The table below collects the minimum direct gaps for 13 crystals that contain gallium, computed with PBE in SIESTA 5.4.2. Just so it's clear where the structures come from, they had been relaxed with LDA beforehand, not with the method used for these values. The mean atomic mass column isn't a calculated result, since it simply follows from the formula.

| crystal | structure | mean atomic mass (u) | minimum direct gap (eV) |
|---|---|---|---|
| Sc2AlGaO6 | P-6m2 | 28.26 | 3.6 |
| Sc3GaO6 | R3 | 30.06 | 4.5 |
| GaAlN2 | Cm | 31.18 | 3.2 |
| Ga2O3 | C2/m | 37.49 | 2.5 |
| ScGaInN3 | C2/m | 45.25 | 1.9 |
| La2GaBO6 | Fm-3m | 45.43 | 3.2 |
| La2ScGaO6 | R-3 | 48.85 | 4.5 |
| Ga2AsP | R3m | 61.34 | 1.3 |
| Ga5As4P | I-4 | 67.93 | 1.2 |
| Al3Ga3Sb5P | P3m1 | 77.49 | 0.2 |
| Ga4Sb2AsP | Ama2 | 78.54 | 0.2 |
| GaAlSb2 | Cm | 85.06 | 0.6 |
| GaAlSb2 | R3m | 85.06 | 0.5 |

Split the table into the 5 crystals that contain oxygen and the others, and the mean minimum direct gap is 3.7 eV for the first group and 1.1 eV for the second. As a rough rule in this table, a larger minimum direct gap goes along with a lower mean atomic mass, with some exceptions. Not every pair fits. With 4.5 eV, La2ScGaO6 has a larger minimum direct gap than GaAlN2 (3.2 eV), and still its mean atomic mass of 48.85 u is higher than that of GaAlN2, 31.18 u. If you put GaAlSb2 (Cm) next to Al3Ga3Sb5P, you see the tendency fail again. The minimum direct gap of GaAlSb2 (Cm) is larger (0.6 eV against 0.2 eV), but its mean atomic mass (85.06 u) is higher than that of Al3Ga3Sb5P (77.49 u).